Density of states near the Fermi level and work function of films with (10-11) faces

For 10 films with (10-11) faces, the table gives density of states near the Fermi level and work function. The values come from PBE calculations that I run in CP2K. The structures come from an earlier relaxation with PBEsol, not with the method used here.

```
crystal         crystal structure                     film  DOS within 0.2 eV of the Fermi level (states/eV per atom)  work function (eV)
Ti3O2(10-11)                 R-3c                    6.3 Å                                                       0.72                 2.8
ZrAl2B6(10-11)                  –  12 Å, Zr at the surface                                                       0.20                 3.9
Ta2VN3(10-11)               P-62m                    7.2 Å                                                       0.48                 3.9
TaN(10-11)                  P-62m                    7.3 Å                                                       0.43                 4.2
Sn4As3(10-11)                R-3m                    7.0 Å                                                       0.30                 4.3
NiCu4(10-11)                 R-3m                    4.3 Å                                                       0.59                 4.6
PtTe(10-11)                  R-3m                   13.5 Å                                                       0.55                 4.6
Ni2Cu3(10-11)                R-3m                    4.3 Å                                                       1.11                 4.8
PdIr(10-11)                  R-3m                    7.1 Å                                                       1.34                 5.1
Pd2Pt3(10-11)                R-3m                    7.1 Å                                                       1.80                 5.3
```

Of all the crystals here, Pd2Pt3(10-11) comes out with the highest density of states near the Fermi level (1.80 states/eV per atom), while ZrAl2B6(10-11) has the lowest (0.20 states/eV per atom). I see a tendency for the work function to be larger in crystals whose density of states near the Fermi level is higher. Compare Ti3O2(10-11) with Sn4As3(10-11). The density of states near the Fermi level is 0.72 states/eV per atom for Ti3O2(10-11) and 0.30 states/eV per atom for Sn4As3(10-11). The work function is 2.8 eV and 4.3 eV. So Ti3O2(10-11) has the higher density of states near the Fermi level and yet the smaller work function.